We look at 15 crystals of space group P3m1 that contain silicon in this table. The band gaps were calculated with PBE, using Elk. The geometry of each crystal was relaxed earlier, using PBEsol. The column for mean atomic mass needs no calculation. The formula gives it directly.

```
crystal   band gap (eV)  mean atomic mass (u)
Si3GeC4            1.98                    26
SiC                1.75                    20
SiSnC2             1.68                    43
HfSiC2             1.23                    58
Ti2Si3C5           1.22                    24
SiPbC2             0.75                    65
ZrSiC2             0.74                    36
Si2PbC3            0.44                    50
SiGe               0.42                    50
TaNbSi             0.00                   101
NbMoSi             0.00                    72
ZrNbSi             0.00                    71
SiGeSn2            0.00                    85
SiGe3Sn4           0.00                    90
SnGeSiC            0.00                    58
```

In most cases a larger band gap goes with a lower mean atomic mass. Compare HfSiC2 with ZrSiC2. The band gap is 1.23 eV for HfSiC2 and 0.74 eV for ZrSiC2. By the tendency, you would expect the opposite of what we find: the mean atomic mass of HfSiC2 is higher, 58 u against 36 u. Compare SiPbC2 with SiGe as well. For SiPbC2, the band gap is larger: 0.75 eV against 0.42 eV. The mean atomic mass of SiPbC2 is higher all the same, with 65 u against 50 u. A similar band gap does not mean a similar mean atomic mass. HfSiC2 and Ti2Si3C5 show this: 1.23 eV and 1.22 eV for the band gap, but 58 u and 24 u for the mean atomic mass.